**Computed volume per atom and density of states near the Fermi level across crystals that contain ruthenium**

This table collects calculated volume per atom and density of states near the Fermi level for 10 crystals that contain ruthenium, obtained with LDA in VASP. The mean atomic mass requires no calculation beyond the formula itself.

| crystal | structure | volume per atom (Å³) | mean atomic mass (u) | DOS within 0.2 eV of the Fermi level (states/eV per atom) |
|---|---|---|---|---|
| TaRhRu2 | P4/mmm | 14.1 | 122 | 0.928 |
| RuMo | WC type | 14.1 | 99 | 0.882 |
| TaAlCoRu | P4mm | 13.4 | 92 | 0.584 |
| CoRu2 | C2/c | 12.0 | 87 | 1.052 |
| Ta2RuN3 | P-6 | 10.9 | 84 | 0.622 |
| TiRu2WN2 | P4mm | 11.5 | 77 | 0.702 |
| Ru2BC | R-3m | 9.7 | 56 | 0.405 |
| CaRu2PbO6 | I-42m | 11.4 | 55 | 0.753 |
| Al4Ni2AgRu | P4/mmm | 12.8 | 54 | 0.463 |
| Al4CuRu | Cmmm | 13.6 | 45 | 0.316 |

The highest density of states near the Fermi level in the table belongs to CoRu2 (1.052 states/eV per atom), the lowest to Al4CuRu (0.316 states/eV per atom). Where the density of states near the Fermi level is higher, the mean atomic mass is usually higher too. Against this tendency, CaRu2PbO6 combines a higher density of states near the Fermi level than TaAlCoRu (0.753 states/eV per atom against 0.584 states/eV per atom) with a mean atomic mass that is lower (55 u against 92 u). The mean density of states near the Fermi level is 0.454 states/eV per atom among the 3 crystals that contain aluminium and 0.763 states/eV per atom among the others.